Crystals of space group Pm that contain phosphorus: bulk modulus, formation energy, mean nearest-neighbour distance and shear modulus

This page gathers bulk modulus, formation energy, mean nearest-neighbour distance and shear modulus for 10 crystals of space group Pm that contain phosphorus. None of these numbers are measured. They come from PET-MAD-S 1.6 calculations run in UPET 0.3.1.

| crystal | bulk modulus (GPa) | formation energy (eV/atom) | mean nearest-neighbour distance (Å) | shear modulus (GPa) |
|---|---|---|---|---|
| Zr4Al2SbP | 115.09 | −0.8102 | 2.686 | 66 |
| Al7GaP8 | 81.42 | −0.7040 | 2.368 | 48 |
| Al2GaInP4 | 76.18 | −0.5684 | 2.384 | 42 |
| Cu4BiAsP2S4 | 69.92 | −0.2447 | 2.241 | 27 |
| Al5InAs5P | 67.13 | −0.5771 | 2.446 | 38 |
| Cu4BiAs2PS4 | 66.94 | −0.2359 | 2.268 | 25 |
| Al4In2As5P | 65.10 | −0.5330 | 2.462 | 35 |
| Al12Sb2As9P | 64.68 | −0.5429 | 2.460 | 38 |
| AlIn2As2P | 63.30 | −0.4434 | 2.503 | 31 |
| Ga4In6SbAs3P6 | 62.48 | −0.3602 | 2.498 | 32 |

Zr4Al2SbP comes out on top in shear modulus, at 66 GPa, while Cu4BiAs2PS4 sits at the bottom with 25 GPa. Crystals with a higher shear modulus tend to have a lower formation energy, though not in every case.

An example that breaks the pattern: Al2GaInP4 (shear modulus 42 GPa, formation energy −0.5684 eV/atom) and Al5InAs5P (shear modulus 38 GPa, formation energy −0.5771 eV/atom). Although the shear modulus of Al2GaInP4 is higher, its formation energy is higher. The 7 crystals that contain arsenic have a mean shear modulus of 32 GPa. For the others the mean is 52 GPa. These results say nothing about whether each crystal can be made. A few of them exist only on paper.